## Table of band gap, ionisation energy and mean nearest-neighbour distance for films that contain gallium

Below are band gap, ionisation energy and mean nearest-neighbour distance of 10 films that contain gallium. We calculated them with the unnamed plane-wave code at the PBEsol level.

```
crystal	crystal structure	film	band gap (eV)	ionisation energy (eV)	mean nearest-neighbour distance (Å)
Ga2InN3(110)	–	10 Å, In at the surface	0.19	4.8	1.96
GaInO3(0001)	R-3	4.7 Å	1.36	5.3	1.99
GaAgBrN(11-20)	R3m	6.6 Å	0.89	5.8	2.11
Ga5AsP3N(100)	Imm2	3.8 Å	0.57	5.0	2.18
AlGa2BAs4(11-20)	P3m1	9.6 Å	0.84	5.0	2.28
AgGaS2(110)	I-42d	10.0 Å	1.66	6.0	2.30
Ga2InB2Sb5(11-20)	R3m	8.2 Å	0.21	4.6	2.42
GaAlAs2(11-20)	P3m1	8.0 Å	1.40	5.4	2.42
Al2GaIn2As5(11-20)	R3m	6.2 Å	0.32	5.1	2.50
GaAlSb2(110)	I-42d	17.4 Å	0.53	4.7	2.64
```

The largest mean nearest-neighbour distance in the table belongs to GaAlSb2(110), at 2.64 Å. The smallest belongs to Ga2InN3(110), at 1.96 Å. In these crystals, ionisation energy and mean nearest-neighbour distance do not appear to be related in any clear way.